## Calculated maximum shift of a host atom, outward shift of the neighbours and defect formation energy of point defects in crystals that contain rhodium

The table lists the maximum shift of a host atom, outward shift of the neighbours and defect formation energy of 9 point defects in crystals that contain rhodium, all calculated with PET-OMat-S in UPET.

```json
[
  {"crystal": "Rh2P", "crystal structure": "antifluorite", "defect": "P vacancy, cell of 23 atoms", "max. shift of a host atom (Å)": 0.0, "mean outward shift of neighbours (Å)": 0.0, "defect formation energy (eV)": 2.7},
  {"crystal": "TiRh3", "crystal structure": "Cu3Au type", "defect": "Rh-on-Ti antisite, cell of 32 atoms", "max. shift of a host atom (Å)": 0.0, "mean outward shift of neighbours (Å)": 0.0, "defect formation energy (eV)": 3.6},
  {"crystal": "CoRh", "crystal structure": "WC type", "defect": "Rh vacancy, +2% biaxial strain in the (0001) plane, cell of 35 atoms", "max. shift of a host atom (Å)": 0.1, "mean outward shift of neighbours (Å)": 0.0, "defect formation energy (eV)": 2.1},
  {"crystal": "PtRh", "crystal structure": "R-3m", "defect": "Pt vacancy, cell of 31 atoms", "max. shift of a host atom (Å)": 0.1, "mean outward shift of neighbours (Å)": -0.1, "defect formation energy (eV)": 1.2},
  {"crystal": "Al2PtRh", "crystal structure": "P4/mmm", "defect": "Pt vacancy, −2.25% biaxial strain in the (001) plane, cell of 31 atoms", "max. shift of a host atom (Å)": 0.1, "mean outward shift of neighbours (Å)": -0.1, "defect formation energy (eV)": 1.2},
  {"crystal": "LiAl2Rh", "crystal structure": "I4/mmm", "defect": "Al-on-Li antisite, +2% biaxial strain in the (001) plane, cell of 32 atoms", "max. shift of a host atom (Å)": 0.1, "mean outward shift of neighbours (Å)": 0.0, "defect formation energy (eV)": 0.8},
  {"crystal": "NiRhAs", "crystal structure": "P4/nmm", "defect": "Rh vacancy, cell of 23 atoms", "max. shift of a host atom (Å)": 0.2, "mean outward shift of neighbours (Å)": 0.0, "defect formation energy (eV)": 0.6},
  {"crystal": "YRh2", "crystal structure": "cubic Laves", "defect": "Rh-on-Y antisite, cell of 24 atoms", "max. shift of a host atom (Å)": 0.3, "mean outward shift of neighbours (Å)": -0.1, "defect formation energy (eV)": 0.5},
  {"crystal": "Al8Cu3Rh", "crystal structure": "C2", "defect": "Al vacancy (site 4 of 4), cell of 35 atoms", "max. shift of a host atom (Å)": 0.3, "mean outward shift of neighbours (Å)": 0.0, "defect formation energy (eV)": 1.4}
]
```

On the whole, the defect formation energy falls as the maximum shift of a host atom rises: where the maximum shift of a host atom is larger, the defect formation energy is mostly lower. One exception involves the Al vacancy in Al8Cu3Rh and the Al-on-Li antisite in LiAl2Rh. Although the Al vacancy in Al8Cu3Rh has the larger maximum shift of a host atom, with 0.3 Å against 0.1 Å, its defect formation energy of 1.4 eV is higher than that of the Al-on-Li antisite in LiAl2Rh, 0.8 eV. At the top of the range in defect formation energy stands the Rh-on-Ti antisite in TiRh3 with 3.6 eV. At the bottom stands the Rh-on-Y antisite in YRh2 with 0.5 eV. The defects are neutral, and their energies refer to atoms exchanged with the pure elements.